# Calculated band gap, ionisation energy and electron affinity for films that contain oxygen

We now look at 11 films that contain oxygen. Their band gap, ionisation energy and electron affinity, as given below, come from HSE06@PBE calculations carried out in GPAW 26.7.0. The crystal structures used here had been relaxed beforehand with PBEsol.

```
crystal          crystal structure                     film  band gap (eV)  ionisation energy (eV)  electron affinity (eV)
YTaO4(010)                    P2/c                    5.4 Å          6.642                   8.899                     2.3
LaNbO4(001)                 I4_1/a                    8.6 Å          5.975                   8.024                     2.0
CaSb2O6(11-20)               P-31m                    5.3 Å          3.595                   8.645                     5.1
Lu2O3(0001)                  P-3m1                   17.2 Å          5.635                   7.914                     2.3
LaYO3(010)                    C2/m                    3.8 Å          4.231                   5.424                     1.2
Cd2SnO4(010)                     –  10 Å, Cd at the surface          2.020                   7.134                     5.1
ZrO2(110)                 I4_1/amd                    7.1 Å          5.223                   7.120                     1.9
ZnGeO3(11-20)                  R-3                   10.0 Å          3.587                   8.694                     5.1
LiGaO2(001)               P4_12_12                    4.8 Å          4.238                   7.399                     3.2
Zn2GeSn2O8(100)               C2/m                   10.4 Å          3.604                   8.615                     5.0
Ta2O5(010)                    Pmmn                    6.5 Å          3.788                   6.819                     3.0
```

There is a general tendency for the electron affinity to be smaller in crystals whose band gap is larger. Compare YTaO4(010) with LaYO3(010). Although the band gap of YTaO4(010) (6.642 eV) is larger than that of LaYO3(010) (4.231 eV), the electron affinity of YTaO4(010) (2.3 eV) is larger than that of LaYO3(010) (1.2 eV). Among these crystals, YTaO4(010) has the largest band gap, at 6.642 eV, and Cd2SnO4(010) the smallest band gap, at 2.020 eV.